Calculated minimum direct gap, volume per atom and density for crystals of space group Imm2

Calculations with PBE in GPAW were carried out for 20 crystals of space group Imm2, and the resulting minimum direct gap, volume per atom and density are tabulated below. Values of the mean atomic mass derive from the formula rather than from the calculations. With PBE, volumes are usually obtained slightly too large, so the densities come out slightly too low.

| crystal | mean atomic mass (u) | minimum direct gap (eV) | volume per atom (Å³) | density (g/cm³) |
|---|---|---|---|---|
| Si4Ge5Sn | 59 | 0.3 | 23.43 | 4.21 |
| Al3Sb2As | 67 | 1.1 | 27.75 | 3.98 |
| MgZn2Te3 | 90 | 1.5 | 30.97 | 4.81 |
| Al2GaSb2As | 74 | 0.5 | 27.84 | 4.39 |
| Zn2BeTeS2 | 55 | 1.4 | 20.93 | 4.38 |
| Al2InAsP2 | 51 | 1.3 | 23.39 | 3.62 |
| Na2Bi2SO3 | 68 | 1.6 | 20.65 | 5.47 |
| MgZn2O3 | 34 | 1.4 | 12.28 | 4.58 |
| MgCd2Se2S | 73 | 1.2 | 27.28 | 4.46 |
| GaB2As3 | 53 | 0.8 | 16.81 | 5.21 |
| Si3Ge | 39 | 0.4 | 21.25 | 3.06 |
| TiSnPb2O6 | 68 | 2.4 | 13.62 | 8.25 |
| ZrTi2GeO8 | 32 | 1.5 | 11.05 | 4.85 |
| Al2GaAs3 | 58 | 1.2 | 23.72 | 4.07 |
| B5P3N2 | 17 | 0.7 | 9.27 | 3.13 |
| Li3SnC2 | 27 | 0.8 | 17.39 | 2.60 |
| B3PN2 | 15 | 0.7 | 7.77 | 3.25 |
| Ga2SeS2 | 57 | 0.6 | 23.98 | 3.91 |
| HfTiPb2O6 | 74 | 2.8 | 13.78 | 8.88 |
| SiGe2 | 58 | 0.7 | 22.68 | 4.23 |

The density ranges from 2.60 g/cm³ for Li3SnC2 to 8.88 g/cm³ for HfTiPb2O6. Crystals with a higher density tend to have a larger minimum direct gap as well.

This does not hold for Si4Ge5Sn and Li3SnC2. The density of Si4Ge5Sn is higher, 4.21 g/cm³ against 2.60 g/cm³, while its minimum direct gap is smaller, 0.3 eV against 0.8 eV. Al2GaSb2As is also an exception. Although a higher density is recorded for Al2GaSb2As than for Al2InAsP2 (4.39 g/cm³ vs. 3.62 g/cm³), a smaller minimum direct gap is obtained for it (0.5 eV vs. 1.3 eV). The mean density is 7.33 g/cm³ for the 3 crystals that contain titanium and 4.08 g/cm³ for all others in the table.